The table lists the shear modulus and volume per atom of 15 crystals of space group R3m, calculated with PET-MAD-S 1.6 in UPET.

| crystal | shear modulus (GPa) | volume per atom (Å³) |
|---|---|---|
| Cd2PI | 10.6 | 31.75 |
| NaYTeSe | 22.6 | 28.44 |
| MgZn3HgS5 | 24.8 | 21.41 |
| GaIn4Sb2P3 | 25.4 | 28.12 |
| BaSrHf2Pt4Bi4 | 30.0 | 26.97 |
| Ga4In3As7 | 32.2 | 25.25 |
| InBSbN | 35.4 | 17.36 |
| Al2Ga3SbAs4 | 37.3 | 24.12 |
| Al7As5P2 | 41.6 | 22.22 |
| Ga2AsP | 44.6 | 21.49 |
| LuAuPF | 46.8 | 16.36 |
| Hf2TaNbV8 | 49.0 | 15.70 |
| Al7P3N4 | 67.3 | 14.13 |
| TiAlWC | 93.0 | 13.42 |
| B5PN4 | 260.9 | 6.85 |

Crystals with a larger volume per atom mostly have a lower shear modulus. Compare Ga4In3As7 with MgZn3HgS5: the volume per atom is 25.25 Å³ and 21.41 Å³, so Ga4In3As7 has the larger volume per atom. The shear modulus of Ga4In3As7 (32.2 GPa) is nevertheless higher than that of MgZn3HgS5 (24.8 GPa). Mean shear modulus: 121.2 GPa for the 3 crystals that contain nitrogen, 38.2 GPa for the rest.